**Crystals of space group Pmmm that contain platinum: lattice parameter a and density**

Here are 9 crystals of space group Pmmm that contain platinum with their lattice parameter a and density. The values were calculated with PET-OMat-S, using UPET 0.3.1.

```
crystal    a (Å)  density (g/cm³)
NiPdPt2     2.75             16.0
CoNi8Pt3    3.64             12.7
FeCoPdPt    3.76             12.7
Cu3Pt       2.73             12.4
Fe3Ni3Pt2   3.67             12.2
Fe3Co3Pt2   3.64             12.1
Zn2NiPt     2.82             11.9
Ni5Pt       2.59             11.6
PdPtTe2     3.99              8.4
```

The lattice parameter a ranges from 2.59 Å for Ni5Pt up to 3.99 Å for PdPtTe2. The lattice parameter a does not follow the density in any obvious way in this set. Although Cu3Pt and Fe3Ni3Pt2 hardly differ in density (12.4 g/cm³, 12.2 g/cm³), they differ clearly in lattice parameter a (2.73 Å, 3.67 Å). If you separate out the 3 crystals that contain iron, their mean lattice parameter a is 3.69 Å, compared with 3.09 Å for the rest.